## Computed formation energy and density for a set of crystals of four elements

The following table gives calculated values for the formation energy and density of 12 crystals of four elements. The calculations were carried out in VASP with PBEsol.

```
crystal             formation energy (eV/atom)  density (g/cm³)
Li8PH2N (I-4)                           −0.456              1.2
Ba10P5Br4Cl (R-3m)                      −1.629              4.3
Si2GeSnC (Cm)                            0.361              4.7
AlGa2BAs4 (Pm)                          −0.143              4.9
Ga2SbAs2P (Cm)                          −0.031              5.1
Cs2AgAuO2 (C2/m)                        −0.827              5.6
MgZn4Cd3O8 (P3m1)                       −1.432              5.8
Ga2In2Sb3N (R3m)                         0.090              5.9
Mg2In4SbAs (Cc)                         −0.099              6.0
MgHfAl2O6 (Imm2)                        −3.123              6.2
ZnCd2Hg2Te5 (R3m)                       −0.274              6.7
La2Ni4SiGe3 (Amm2)                      −0.760              7.6
```

We find no clear connection between density and formation energy among these crystals. For MgZn4Cd3O8 the density is 5.8 g/cm³ and for Ga2In2Sb3N it is 5.9 g/cm³, almost the same value. The formation energy, on the other hand, is −1.432 eV/atom for MgZn4Cd3O8 and 0.090 eV/atom for Ga2In2Sb3N.